The table below lists the elastic constant C33, elastic constant C13 and volume per atom of 8 crystals that contain rhodium, all calculated with PET-OMat-S in UPET 0.3.1.

```
crystal     structure  C33 (GPa)  C13 (GPa)  volume per atom (Å³)
NiRhPb4          I422        106      50.79                  22.6
CoRhBiAs         P3m1        162     106.46                  17.8
Ti2AlRh        P4/mmm        175     112.35                  15.6
Al3Cu2Rh       P4/mmm        197     117.65                  13.4
Al6NiPtRh4     P4/mmm        207     166.49                  13.5
AlRhRu           I4mm        227     194.55                  13.8
Al2NiRh          P3m1        318      92.69                  13.9
Ni2RhRu          P3m1        373     149.44                  12.6
```

Among the entries, AlRhRu has the highest elastic constant C13 at 194.55 GPa, while NiRhPb4 has the lowest, at 50.79 GPa. In general, a higher elastic constant C13 goes along with a smaller volume per atom in this set. The tendency does not hold for every pair. AlRhRu has the higher elastic constant C13 (194.55 GPa against 117.65 GPa for Al3Cu2Rh), yet its volume per atom of 13.8 Å³ is larger than that of Al3Cu2Rh, at 13.4 Å³.